## Volume per atom, band gap and maximum zone-centre phonon frequency without LO shift of crystals of three elements

The table lists the volume per atom, band gap and maximum zone-centre phonon frequency without LO shift of 11 crystals of three elements. All values were calculated with revPBE+D3 in SIESTA.

| crystal | structure | volume per atom (Å³) | band gap (eV) | max. phonon at Γ, no LO shift (cm⁻¹) |
|---|---|---|---|---|
| GaIn2Sb3 | I-4m2 | 33.856 | 0.000 | 206 |
| Zn2CdTe3 | C222_1 | 30.983 | 1.213 | 196 |
| RbLuSe2 | R-3m | 30.094 | 2.106 | 174 |
| Hg3SeS2 | Imm2 | 27.090 | 0.000 | 286 |
| Al5BiP4 | I-4 | 22.397 | 1.266 | 433 |
| Zn2SeS | P-4m2 | 20.842 | 1.998 | 314 |
| MgAgP | Pnma | 17.604 | 0.000 | 329 |
| Sr2CaO3 | P-3m1 | 16.173 | 3.409 | 471 |
| SrSnO3 | Imma | 13.963 | 1.437 | 690 |
| MgSiN2 | I-42d | 10.722 | 3.571 | 875 |
| AlGaO3 | R3c | 9.295 | 3.684 | 713 |

A tendency is seen between volume per atom and maximum zone-centre phonon frequency without LO shift. Where the volume per atom is larger, the maximum zone-centre phonon frequency without LO shift is mostly lower. GaIn2Sb3 is an exception. Its volume per atom is larger than that of RbLuSe2 (33.856 Å³ against 30.094 Å³). Yet its maximum zone-centre phonon frequency without LO shift, 206 cm⁻¹, is higher than that of RbLuSe2, 174 cm⁻¹. If only the 3 crystals that contain oxygen are taken, the mean maximum zone-centre phonon frequency without LO shift is 625 cm⁻¹. For the others, the mean is 352 cm⁻¹. The maximum zone-centre phonon frequency without LO shift ranges from 174 cm⁻¹ for RbLuSe2 to 875 cm⁻¹ for MgSiN2.